## A look at density, mean nearest-neighbour distance and formation energy across crystals that contain tellurium

Below you'll find the density, mean nearest-neighbour distance and formation energy of 10 crystals that contain tellurium. Everything was calculated in GPAW at the LDA level.

```
crystal     structure  density (g/cm³)  mean nearest-neighbour distance (Å)  formation energy (eV/atom)
Hg2TeSe          P3m1            8.241                                 2.67                       -0.17
MnZnTe2          Pnnm            7.717                                 2.69                        0.03
GaAuTe2          P3m1            7.404                                 2.63                       -0.11
BiAsTe2S          R3m            7.162                                 2.84                       -0.18
AlSbTeSe2         R3m            5.871                                 2.71                       -0.38
Na2Cu2TeSe       P4mm            5.438                                 2.68                       -0.52
LiAlTe2          R-3m            5.228                                 2.81                       -0.63
Be2TeSe            Cm            4.948                                 2.25                       -0.57
Be6TeSe5           Cm            4.624                                 2.21                       -0.73
Sc2GeTeS3        Imm2            4.327                                 2.46                       -1.26
```

There's a general trend here: the higher the density, the higher the formation energy, more or less. Hg2TeSe and MnZnTe2 don't follow the trend. The density of Hg2TeSe is 8.241 g/cm³, that of MnZnTe2 7.717 g/cm³, yet Hg2TeSe has the lower formation energy: -0.17 eV/atom against 0.03 eV/atom. The highest formation energy in the table belongs to MnZnTe2, at 0.03 eV/atom, and the lowest to Sc2GeTeS3, at -1.26 eV/atom. As a rule, LDA gives slightly smaller volumes than measured, and therefore slightly higher densities. These calculations don't show which of the crystals can be made. A few of them are known only on paper.